# Crystals that contain tin: effective electron mass, minimum optical phonon frequency, effective hole mass and electronic permittivity

Below are 9 crystals that contain tin. Their effective electron mass, minimum optical phonon frequency, effective hole mass and electronic permittivity come from calculations with PBE in VASP.

| crystal | structure | electron mass (mₑ) | min. optical phonon at Γ (cm⁻¹) | hole mass (mₑ) | electronic relative permittivity |
|---|---|---|---|---|---|
| MgCdSn2O6 | R3 | 0.219 | 111 | 2.34 | 4.4 |
| HfSnO3 | cubic perovskite | 0.253 | -167 | 0.41 | 7.4 |
| SnSiO4 | Pnc2 | 0.260 | 135 | 1.86 | 4.3 |
| SnSiO4 | P-42_1m | 0.262 | 152 | 1.58 | 4.1 |
| HfSnO4 | P-4m2 | 0.280 | 41 | 1.86 | 5.3 |
| MgSnO3 | R-3 | 0.283 | 149 | 1.91 | 3.9 |
| GeSnO3 | Amm2 | 0.358 | -218 | 1.77 | 5.4 |
| Si7SnC8 | P3m1 | 0.391 | 78 | 0.62 | 7.5 |
| SnPbBi2O6 | R-3 | 0.630 | 59 | 1.18 | 5.8 |

In most cases, a higher electronic permittivity goes with a lower minimum optical phonon frequency. There may be exceptions. The trend does not hold for Si7SnC8 and GeSnO3. Si7SnC8 has an electronic permittivity of 7.5 and GeSnO3 one of 5.4. Still, the minimum optical phonon frequency of Si7SnC8 is higher: 78 cm⁻¹ against -218 cm⁻¹. We write imaginary phonon frequencies as negative numbers in the table. Such a frequency means that the structure is not stable in this form.